Mean nearest-neighbour distance, band gap, formation energy and electronic permittivity in a set of crystals that contain potassium

For 9 crystals that contain potassium we calculated the mean nearest-neighbour distance, band gap, formation energy and electronic permittivity with PBEsol, using Quantum ESPRESSO 7.5, and the results are collected in the following table.

\begin{tabular}{lrrrrr}
\hline
crystal & structure & mean nearest-neighbour distance (Å) & band gap (eV) & formation energy (eV/atom) & electronic relative permittivity \\
\hline
CsKB6H6 & F-43m & 1.504 & 4.52 & -0.2945 & 2.9 \\
K4H3Br & Pm-3m & 3.016 & 3.15 & -0.5706 & 2.8 \\
KTiCuN2 & P-4m2 & 2.161 & 1.04 & -0.6690 & 7.4 \\
K2PtBr4 & P4/mmm & 2.699 & 1.40 & -1.2404 & 3.2 \\
K4HBr3 & Pm-3m & 3.208 & 3.32 & -1.4161 & 2.7 \\
K3AgBr4 & Pm-3m & 3.147 & 1.34 & -1.4189 & 3.5 \\
K3NaI4 & Pm-3m & 3.433 & 3.51 & -1.5574 & 3.1 \\
K2BrCl & R-3m & 3.162 & 4.53 & -1.9284 & 2.5 \\
KAlF4 & P4/mbm & 1.974 & 7.01 & -3.3620 & 2.0 \\
\hline
\end{tabular}

On the whole, the band gap goes down as the electronic permittivity goes up: where the electronic permittivity is higher, the band gap tends to be smaller. The tendency does not hold everywhere. Compare CsKB6H6 and K4HBr3: the electronic permittivity is 2.9 for CsKB6H6 and 2.7 for K4HBr3, while the band gap is 4.52 eV for CsKB6H6 and 3.32 eV for K4HBr3, so the band gap of CsKB6H6 is larger. With PBEsol, calculated band gaps tend to come out smaller than the measured values.